Distance to the site's neighbours and density of states near the Fermi level of chlorine-doped crystals

We calculated distance to the site's neighbours and density of states near the Fermi level for 12 chlorine-doped crystals with rev-vdW-DF2, using VASP 6.6.1. The table gives the results.

| crystal | crystal structure | defect | mean distance to neighbours (Å) | DOS within 0.4 eV of the Fermi level (states/eV per atom) |
|---|---|---|---|---|
| ZrPtSe2S2 | P3m1 | Cl-doped, cell of 24 atoms | 2.6809 | 0.210 |
| Hf4TeSe7 | P3m1 | Cl-doped, cell of 36 atoms | 2.7042 | 0.256 |
| HfPtTe2S2 | Pm | Cl-doped, cell of 24 atoms | 2.8183 | 0.278 |
| Ti2WMoTe8 | P3m1 | Cl-doped, cell of 36 atoms | 2.5232 | 0.463 |
| PdPtTe2S2 | Pm | Cl-doped, cell of 24 atoms | 2.6564 | 0.397 |
| MoTeSe | Pm | Cl-doped, cell of 24 atoms | 2.6302 | 0.345 |
| TaMoSeS3 | P3m1 | Cl-doped, cell of 24 atoms | 2.5565 | 0.255 |
| TaMoSe2S2 | P-6m2 | Cl-doped, cell of 24 atoms | 2.5754 | 0.343 |
| Ta2Se | P4/nmm | Cl-doped, cell of 24 atoms | 2.7481 | 0.645 |
| ZrTiSeS3 | P3m1 | Cl-doped, cell of 24 atoms | 2.6387 | 0.401 |
| HfTiTe2Se2 | Pm | Cl-doped, cell of 24 atoms | 2.6329 | 0.450 |
| Pt3Se4S2 | P3m1 | Cl-doped, cell of 36 atoms | 2.6123 | 0.282 |

In this set, the distance to the site's neighbours does not follow the density of states near the Fermi level in any clear way.